### Volume per atom, Fermi velocity and formation energy in a set of crystals that contain copper

The table below lists the volume per atom, Fermi velocity and formation energy of 18 crystals that contain copper, as calculated with PBEsol in CP2K 2026.2.

| crystal | structure | volume per atom (Å³) | mean Fermi velocity (×10⁵ m/s) | formation energy (eV/atom) |
|---|---|---|---|---|
| CoCu3 | Cmmm | 11.27 | 3.358 | 0.127 |
| NiCu3 | Cmmm | 11.29 | 5.444 | 0.050 |
| ZnNiCu2 | P4/mmm | 11.49 | 6.604 | −0.130 |
| AlNiCu2 | P4/mmm | 11.63 | 5.434 | −0.292 |
| Cu3Pt | Cu3Au type | 12.46 | 5.242 | −0.118 |
| Cu3Ir | Cmmm | 12.59 | 5.110 | 0.146 |
| AlCuPd2 | I4/mmm | 13.57 | 9.898 | −0.630 |
| NbAlCu2 | P4/mmm | 13.78 | 4.954 | −0.136 |
| CuW | Cmme | 13.88 | 5.722 | 0.238 |
| CuAuO2 | R-3m | 14.19 | 3.404 | −0.026 |
| TiAlCu | I4mm | 14.22 | 2.977 | −0.305 |
| CuPtW2 | Pmm2 | 14.45 | 4.035 | 0.016 |
| Al3Cu | C2/m | 14.95 | 11.144 | −0.054 |
| ZrCu2Hg | Heusler | 15.83 | 5.862 | −0.222 |
| CuSn | NiAs type | 19.20 | 11.681 | 0.001 |
| MgCuSn | half-Heusler | 20.35 | 10.591 | −0.119 |
| CuSbTe2 | R-3m | 25.56 | 8.780 | −0.006 |
| CuBiTe2 | R-3m | 26.68 | 7.091 | −0.038 |

The formation energy does not follow the Fermi velocity in any evident way here. Averaged over the 5 crystals that contain aluminium, the formation energy is −0.283 eV/atom. For the remaining crystals the mean is −0.006 eV/atom. The formation energy is highest for CuW, at 0.238 eV/atom, and lowest for AlCuPd2, at −0.630 eV/atom.